# Table of elastic constant C12 and density for a set of crystals that contain zirconium

Here are 12 crystals that contain zirconium with their elastic constant C12 and density. Every value was computed with optB88-vdW, and the runs were done in CP2K.

| crystal | structure | C12 (GPa) | density (g/cm³) |
|---|---|---|---|
| ZrSe2 | CdI2 type | 24 | 5.3 |
| ZrSeS | P3m1 | 27 | 4.6 |
| ZrTiS4 | P-3m1 | 30 | 3.5 |
| ZrSiTe | P4/nmm | 32 | 5.9 |
| Ba2ZrO4 | I4/mmm | 55 | 5.9 |
| BaZrS3 | P3m1 | 70 | 4.2 |
| ZrSiS | P4/nmm | 72 | 4.9 |
| ZrWTe2S2 | P-6m2 | 72 | 7.0 |
| ZrPdSn | half-Heusler | 85 | 7.9 |
| ZrZn | CsCl type | 94 | 6.9 |
| ZrN | rock salt | 115 | 7.1 |
| ZrHfCN | P3m1 | 152 | 10.0 |

The elastic constant C12 and the density follow each other fairly well. A higher elastic constant C12 usually means a higher density. Compare BaZrS3 with ZrSe2: the elastic constant C12 is higher for BaZrS3 (70 GPa against 24 GPa), while the density is lower (4.2 g/cm³ against 5.3 g/cm³). Among these crystals, ZrHfCN has the highest elastic constant C12, at 152 GPa, while ZrSe2 has the lowest elastic constant C12, at 24 GPa.